Density of states near the Fermi level and Fermi velocity of crystals that contain cobalt

FLEUR calculations with WC gave the density of states near the Fermi level and Fermi velocity of the 11 crystals that contain cobalt in the table. Structures were relaxed beforehand with r2SCAN. The mean atomic mass is given by the formula rather than calculated.

| crystal | DOS within 0.2 eV of the Fermi level (states/eV per atom) | mean atomic mass (u) | mean Fermi velocity (×10⁵ m/s) |
|---|---|---|---|
| CoNiPdPt (P2/m) | 1.3 | 104.78 | 2.7 |
| CoPdSn2 (P-3m1) | 0.6 | 100.69 | 6.2 |
| TaCo2Mo (Cmmm) | 1.0 | 98.69 | 4.0 |
| NbCoAgRh (Pmmm) | 0.2 | 90.65 | 3.8 |
| CoAs (NiAs type) | 0.6 | 66.93 | 4.8 |
| TiCo2Mo (Cmmm) | 1.1 | 65.42 | 3.4 |
| CoNi (NiAs type) | 1.0 | 58.81 | 3.2 |
| VCo (CsCl type) | 1.0 | 54.94 | 2.6 |
| TiCoSi (half-Heusler) | 1.9 | 44.96 | 1.5 |
| Al2Co (antifluorite) | 0.6 | 37.63 | 5.7 |
| Al3Co (P4/mmm) | 0.4 | 34.97 | 5.7 |

On the whole, the density of states near the Fermi level is lower for crystals whose Fermi velocity is higher. Not every pair fits. Although the Fermi velocity of CoPdSn2 is higher than that of NbCoAgRh (6.2 ×10⁵ m/s, 3.8 ×10⁵ m/s), its density of states near the Fermi level, 0.6 states/eV per atom, is higher than the 0.2 states/eV per atom of NbCoAgRh. Compared with VCo, TiCo2Mo too combines a higher Fermi velocity (3.4 ×10⁵ m/s against 2.6 ×10⁵ m/s) with a higher density of states near the Fermi level (1.1 states/eV per atom against 1.0 states/eV per atom). The Fermi velocity is highest for CoPdSn2 (6.2 ×10⁵ m/s) and lowest for TiCoSi (1.5 ×10⁵ m/s).